# Calculated density of states near the Fermi level and maximum atomic spin moment of crystals that contain nickel

Calculations with LDA in ABINIT 10.8.3 were carried out for 8 crystals that contain nickel, and the resulting density of states near the Fermi level and maximum atomic spin moment are collected below. All calculations were performed on structures relaxed with PBEsol. The mean atomic mass follows directly from the formula of each crystal and is not a calculated result.

```
crystal                DOS within 0.2 eV of the Fermi level (states/eV per atom)  max. spin moment of an atom (μB)  mean atomic mass (u)
ZnNiPt2 (P4/mmm)                                                             1.1                               0.0                 128.6
Co2NiPt (P4/mmm)                                                             1.1                               1.7                  92.9
CoNiCu2 (Pmmm)                                                               1.3                               1.5                  61.2
Co2NiIr (P4/mmm)                                                             1.4                               1.4                  92.2
Co2NiSi (Heusler)                                                            1.4                               0.5                  51.2
CoNiSi (half-Heusler)                                                        1.5                               0.8                  48.6
NiMoSi (half-Heusler)                                                        1.5                               0.5                  60.9
NiPt3 (Cu3Au type)                                                           1.6                               0.6                 161.0
```

No consistent tendency linking the density of states near the Fermi level to the maximum atomic spin moment is observed in the table. Among the 5 crystals that contain cobalt, the maximum atomic spin moment averages 1.2 μB, against 0.4 μB among the others.